## Table of maximum atomic spin moment and change in volume per atom for zinc-doped crystals

The maximum atomic spin moment and change in volume per atom of 13 zinc-doped crystals are given below. These values come from calculations with PBEsol in the unnamed code.

```
crystal     crystal structure                                                               defect  max. spin moment of an atom (μB)  change in volume (%)
MnFeCoNi5              P4/mmm                                           Zn-doped, cell of 32 atoms                              3.02                -0.036
FeSb2                  I4/mcm                                           Zn-doped, cell of 24 atoms                              1.75                 3.864
Zr2GaFe3             P6_3/mmc                                           Zn-doped, cell of 36 atoms                              1.48                -0.168
Ni7Cu                   Fm-3m                                           Zn-doped, cell of 32 atoms                              0.56                 0.620
LiCl                     Immm  Zn-doped, +1.5% biaxial strain in the (110) plane, cell of 54 atoms                              0.37                 0.795
LuCu2O4                I4_1/a                                           Zn-doped, cell of 28 atoms                              0.34                 0.647
Co3W                 P6_3/mmc                                           Zn-doped, cell of 24 atoms                              0.30                 1.025
TaNbAl2O8                  Cm                                           Zn-doped, cell of 36 atoms                              0.25                 1.536
Al3Ga2InN6                 Cm                                           Zn-doped, cell of 48 atoms                              0.19                -1.259
Al2GaInO6                  Cm                                           Zn-doped, cell of 30 atoms                              0.15                 1.336
BaAl2O4                P6_322                                           Zn-doped, cell of 42 atoms                              0.14                 0.793
LaAlO3                   R-3c                                           Zn-doped, cell of 70 atoms                              0.12                 0.907
NbInO4                   P2/c                                           Zn-doped, cell of 24 atoms                              0.12                -1.493
```

The change in volume per atom ranges from -1.493 % for Zn-doped NbInO4 to 3.864 % for Zn-doped FeSb2. So Zn-doped FeSb2 has the largest value, and Zn-doped NbInO4 has the smallest. We look for a trend between the change in volume per atom and the maximum atomic spin moment. This table shows none. Consider only the 3 crystals that contain indium. Their mean change in volume per atom comes to -0.472 %. The remaining crystals give a mean of 0.998 %.